The table lists volume per atom and effective electron mass for 15 crystals that contain nitrogen, calculated with PBEsol in VASP 6.6.1.

```json
[
  {"crystal": "BaSr2Si6N2O12", "structure": "P-3", "volume per atom (Å³)": 12.996, "electron mass (mₑ)": 0.5},
  {"crystal": "Al4InBN6", "structure": "Cm", "volume per atom (Å³)": 10.363, "electron mass (mₑ)": 0.3},
  {"crystal": "Y2Sc2GaN5", "structure": "C2/m", "volume per atom (Å³)": 12.236, "electron mass (mₑ)": 0.3},
  {"crystal": "Al2In3BN6", "structure": "Cm", "volume per atom (Å³)": 12.015, "electron mass (mₑ)": 0.2},
  {"crystal": "YGaN2", "structure": "R-3m", "volume per atom (Å³)": 11.804, "electron mass (mₑ)": 0.4},
  {"crystal": "BaCSIN", "structure": "P2_1/m", "volume per atom (Å³)": 26.140, "electron mass (mₑ)": 1.1},
  {"crystal": "AlGa2In3N6", "structure": "P3m1", "volume per atom (Å³)": 13.232, "electron mass (mₑ)": 0.1},
  {"crystal": "Sc5In3N8", "structure": "P3m1", "volume per atom (Å³)": 13.750, "electron mass (mₑ)": 0.2},
  {"crystal": "Sr2CrN3", "structure": "P-1", "volume per atom (Å³)": 15.243, "electron mass (mₑ)": 1.2},
  {"crystal": "Al2InB3N6", "structure": "P3m1", "volume per atom (Å³)": 8.851, "electron mass (mₑ)": 0.9},
  {"crystal": "MgGeN2", "structure": "Pna2_1", "volume per atom (Å³)": 11.771, "electron mass (mₑ)": 0.2},
  {"crystal": "Ga2InN3", "structure": "C222_1", "volume per atom (Å³)": 12.618, "electron mass (mₑ)": 0.1},
  {"crystal": "Zr2HfSi3N8", "structure": "P1", "volume per atom (Å³)": 11.595, "electron mass (mₑ)": 1.1},
  {"crystal": "Zr3Sn3N8", "structure": "Imm2", "volume per atom (Å³)": 13.399, "electron mass (mₑ)": 0.2},
  {"crystal": "PtN2", "structure": "Pa-3", "volume per atom (Å³)": 9.214, "electron mass (mₑ)": 0.7}
]
```

The largest volume per atom in the table belongs to BaCSIN (26.140 Å³), the smallest to Al2InB3N6 (8.851 Å³). No clear relation between effective electron mass and volume per atom is seen in this table.